### Calculated mean nearest-neighbour distance and minimum direct gap for crystals of space group C2/m

Listed below are the mean nearest-neighbour distance and minimum direct gap of 14 crystals of space group C2/m, as calculated with LDA in VASP 6.6.1.

```
crystal    mean nearest-neighbour distance (Å)  minimum direct gap (eV)
BiI                                       3.06                     0.42
Si5Ge                                     2.34                     0.49
Y6ScInN8                                  2.35                     0.63
Si3Ge                                     2.35                     0.78
InSe                                      2.65                     0.97
MgSn2O4                                   2.04                     1.05
Sc4GaN5                                   2.18                     1.15
InS                                       2.52                     1.32
Ca2LaTaO6                                 2.08                     3.55
Li5AgCl6                                  2.50                     3.55
Ba4HfSnO8                                 2.22                     3.56
MgTiO3                                    1.84                     3.89
La2LuAlO6                                 2.02                     3.90
Si3GeO8                                   1.77                     4.12
```

Crystals with a larger mean nearest-neighbour distance mostly have a smaller minimum direct gap. An exception: InS has a mean nearest-neighbour distance of 2.52 Å and Si5Ge one of 2.34 Å, so the mean nearest-neighbour distance of InS is larger. Even so, the minimum direct gap of InS (1.32 eV) is larger than that of Si5Ge (0.49 eV). BiI has the largest mean nearest-neighbour distance of all entries (3.06 Å), while Si3GeO8 has the smallest (1.77 Å). A similar mean nearest-neighbour distance does not guarantee a similar minimum direct gap. MgSn2O4 and La2LuAlO6 have 2.04 Å and 2.02 Å, but 1.05 eV and 3.90 eV.